Mean nearest-neighbour distance and Debye temperature across crystals that contain magnesium, calculated values

I ran PET-MAD-S 1.6 calculations in UPET 0.3.1 for 11 crystals that contain magnesium and collected their mean nearest-neighbour distance and Debye temperature in the table below.

| crystal | mean nearest-neighbour distance (Å) | elastic Debye temperature (K) |
|---|---|---|
| CaMgS2 (Fd-3m) | 2.689 | 500 |
| Mg3Hg2Te5 (I-4m2) | 2.808 | 150 |
| Mg4H7F (Amm2) | 1.934 | 658 |
| Mg2SeS (Cm) | 2.484 | 300 |
| Mg2AlAgS4 (Ama2) | 2.331 | 314 |
| MgHfB4 (Immm) | 2.026 | 691 |
| CaMgHN (I-4m2) | 2.248 | 650 |
| MgZn2SeS2 (Imm2) | 2.385 | 321 |
| Mg5Te3Se2 (R3m) | 2.675 | 218 |
| MgSnO3 (R-3) | 2.039 | 581 |
| Mg5Hg3SeS7 (P3m1) | 2.487 | 229 |

No crystal in the table exceeds MgHfB4 in Debye temperature (691 K), and none falls below Mg3Hg2Te5 (150 K). The data show an inverse link between Debye temperature and mean nearest-neighbour distance, although some crystals may not follow it. Not every crystal fits. Compared with Mg2SeS, CaMgS2 has a higher Debye temperature (500 K versus 300 K) but a larger mean nearest-neighbour distance (2.689 Å versus 2.484 Å).